### Elastic constant C11 and lattice parameter a across crystals with the zinc-blende structure

All values in the following table come from SevenNet-0 calculations in SevenNet and give the elastic constant C11 and lattice parameter a of 9 crystals with the zinc-blende structure.

| crystal | C11 (GPa) | a (Å) |
|---|---|---|
| BP | 248.4 | 4.532 |
| TiC | 192.4 | 4.748 |
| ScN | 187.8 | 4.897 |
| CuSe | 83.5 | 5.505 |
| GaAs | 85.4 | 5.751 |
| TaGe | 52.1 | 5.802 |
| MgSe | 63.6 | 5.998 |
| GaSb | 58.6 | 6.218 |
| HgSe | 48.7 | 6.274 |

Of all the crystals in the table, BP has the highest elastic constant C11 at 248.4 GPa, while HgSe has the lowest at 48.7 GPa. The lattice parameter a and the elastic constant C11 broadly move in opposite directions here, with a larger lattice parameter a typically paired with a lower elastic constant C11. GaAs and CuSe break the pattern: GaAs has the larger lattice parameter a of the two (5.751 Å versus 5.505 Å), and still its elastic constant C11 (85.4 GPa) is higher than that of CuSe (83.5 GPa). If we separate out the 3 crystals that contain selenium, their mean elastic constant C11 is 65.3 GPa, against 137.5 GPa for the remainder of the table.